## Hafnium-doped crystals: calculated distance to the site's neighbours and substitution energy

We calculated the distance to the site's neighbours and substitution energy for 10 hafnium-doped crystals and collected the results in the table below. The method was PBE+D3(BJ), and the program was VASP.

\begin{tabular}{lrrrr}
\hline
crystal & crystal structure & defect & mean distance to neighbours (Å) & substitution energy (eV) \\
\hline
ZrMoTeS3 & P3m1 & Hf-doped, cell of 24 atoms & 2.44 & 0.08 \\
LaIBr & P-6m2 & Hf-doped, cell of 24 atoms & 2.97 & 2.38 \\
TiBr3 & P6\_3/mcm & Hf-doped, cell of 24 atoms & 2.62 & -0.72 \\
ZrSe2 & CdI2 type & Hf-doped, cell of 27 atoms & 2.67 & 0.02 \\
Sn3Se4S2 & P3m1 & Hf-doped, cell of 36 atoms & 2.68 & -2.41 \\
LiTi3S6 & P-3m1 & Hf-doped, cell of 30 atoms & 2.50 & -0.62 \\
Ta2Se & P4/nmm & Hf-doped, cell of 24 atoms & 2.82 & -1.10 \\
MoSnS4 & P-6m2 & Hf-doped, −2\% biaxial strain in the (0001) plane, cell of 24 atoms & 2.51 & -3.81 \\
ZrCl3 & P6\_3/mcm & Hf-doped, cell of 24 atoms & 2.51 & 0.16 \\
ZrSn2Se2S4 & P3m1 & Hf-doped, cell of 36 atoms & 2.61 & -0.03 \\
\hline
\end{tabular}

In this set of crystals, the distance to the site's neighbours told us little about the substitution energy. We saw no clear pattern between them. The defect energies were for neutral defects, with atoms exchanged with the pure elements.